**Results for crystals of space group P-43m that contain oxygen: formation energy, density and lattice parameter a**

Runs in MACE with MACE-MPA-0 gave the formation energy, density and lattice parameter a of the 9 crystals of space group P-43m that contain oxygen listed in the table.

| crystal | formation energy (eV/atom) | density (g/cm³) | a (Å) |
|---|---|---|---|
| TiGe3O8 | -1.6875 | 5.843 | 4.8190 |
| TiNb3O8 | -2.6247 | 5.828 | 5.0595 |
| MgCd3O4 | -1.5354 | 5.642 | 5.0032 |
| La4MgP4O | -1.5686 | 4.824 | 6.2811 |
| CsRb7O4 | -0.9880 | 4.058 | 6.8779 |
| Li7AgO4 | -1.5949 | 3.150 | 4.8799 |
| MgSc4P4O | -1.1813 | 2.984 | 5.7634 |
| Na5Li3O4 | -1.4222 | 2.192 | 5.3287 |
| K5Li3O4 | -1.1072 | 2.101 | 6.0505 |

Crystals with a higher formation energy mostly had a larger lattice parameter a as well. Against this tendency, the lattice parameter a of Li7AgO4 (4.8799 Å) was smaller than that of TiNb3O8 (5.0595 Å), even though Li7AgO4 had the higher formation energy (-1.5949 eV/atom against -2.6247 eV/atom). At the top of the range for lattice parameter a stood CsRb7O4 with 6.8779 Å, and at the bottom stood TiGe3O8 with 4.8190 Å.